**Crystals that contain copper: formation energy, mean nearest-neighbour distance and density**

We report calculated formation energy, mean nearest-neighbour distance and density for 19 crystals that contain copper. Calculations used r2SCAN+SOC in the unnamed code. Mean atomic masses are derived from the formulae and do not result from the calculations.

| crystal | formation energy (eV/atom) | mean nearest-neighbour distance (Å) | mean atomic mass (u) | density (g/cm³) |
|---|---|---|---|---|
| CuSn2 (I4/mcm) | 0.1634 | 2.84 | 100.32 | 8.003 |
| CuAg3 (Cu3Au type) | 0.0867 | 2.82 | 96.79 | 10.135 |
| AlCuSn (Ima2) | 0.0599 | 2.64 | 69.75 | 6.712 |
| InCu5 (R32) | 0.0272 | 2.59 | 72.09 | 9.187 |
| CuSbTe2 (R-3m) | 0.0091 | 2.89 | 110.13 | 7.124 |
| Al5Cu (Pmmm) | -0.0240 | 2.71 | 33.08 | 3.637 |
| Ti3Cu (Pm-3n) | -0.0600 | 2.56 | 51.79 | 5.602 |
| TiCuRuW (P4mm) | -0.1023 | 2.59 | 99.08 | 11.492 |
| Cu2HgPbTe4 (I-42m) | -0.1554 | 2.66 | 130.66 | 6.989 |
| CuAuPdSn2 (P3m1) | -0.1615 | 2.68 | 120.87 | 10.684 |
| MgCuSn (half-Heusler) | -0.1888 | 2.67 | 68.85 | 5.821 |
| TlCu2BSe4 (I-4) | -0.2051 | 2.25 | 82.27 | 6.501 |
| La2CdCu (P4/mmm) | -0.2412 | 3.22 | 113.44 | 6.956 |
| BaAl3Cu (I4mm) | -0.2417 | 2.76 | 56.36 | 4.259 |
| Y3Zn2Cu (P4/mmm) | -0.3453 | 3.04 | 76.84 | 5.798 |
| AlCu2BSe4 (I-4) | -0.4538 | 2.21 | 60.10 | 5.196 |
| Cu2ZnSnSe4 (I-42m) | -0.4683 | 2.44 | 78.38 | 5.635 |
| ZnCu2SiSeS3 (Cm) | -0.6360 | 2.23 | 49.46 | 4.406 |
| ScCuTe2 (I-42d) | -0.7505 | 2.66 | 90.93 | 4.969 |

The density ranges from 3.637 g/cm³ for Al5Cu to 11.492 g/cm³ for TiCuRuW. Crystals with a higher mean atomic mass tend to have a higher density. Cu2HgPbTe4 deviates from this trend: its mean atomic mass (130.66 u) exceeds that of TiCuRuW (99.08 u), yet its density (6.989 g/cm³) is lower than that of TiCuRuW (11.492 g/cm³). Despite heavier atoms, Cu2HgPbTe4 falls below TiCuRuW in density. This follows from the larger volume per atom, 31.05 Å³ against 14.32 Å³, as density is the ratio of mean atomic mass to volume per atom. For the subset of 4 crystals that contain aluminium, the mean density is 4.951 g/cm³. For the remaining crystals it is 7.287 g/cm³.